Below are the mean nearest-neighbour distance, Young's modulus and elastic constant C11 of 7 crystals of space group I4_1/a. They were calculated, not measured. The method was SevenNet-l3i5, and the program was SevenNet.

<table>
<tr><th>crystal</th><th>mean nearest-neighbour distance (Å)</th><th>Young's modulus (GPa)</th><th>C11 (GPa)</th></tr>
<tr><td>HfGeSe4</td><td>2.5677</td><td>60.11</td><td>103</td></tr>
<tr><td>HfGeS4</td><td>2.3566</td><td>83.73</td><td>147</td></tr>
<tr><td>BiAsS4</td><td>2.3426</td><td>25.78</td><td>66</td></tr>
<tr><td>NaReO4</td><td>1.8931</td><td>26.21</td><td>43</td></tr>
<tr><td>AgReO4</td><td>1.8882</td><td>11.33</td><td>35</td></tr>
<tr><td>KBrO4</td><td>1.8594</td><td>20.70</td><td>30</td></tr>
<tr><td>NbAlO4</td><td>1.8351</td><td>110.99</td><td>418</td></tr>
</table>

A crystal's mean nearest-neighbour distance gives no clear hint of its elastic constant C11 in this set. KBrO4 and NbAlO4 have nearly the same mean nearest-neighbour distance, 1.8594 Å and 1.8351 Å. Their elastic constants C11 differ clearly, 30 GPa against 418 GPa. The largest mean nearest-neighbour distance in the table belongs to HfGeSe4, with 2.5677 Å. The smallest belongs to NbAlO4, with 1.8351 Å.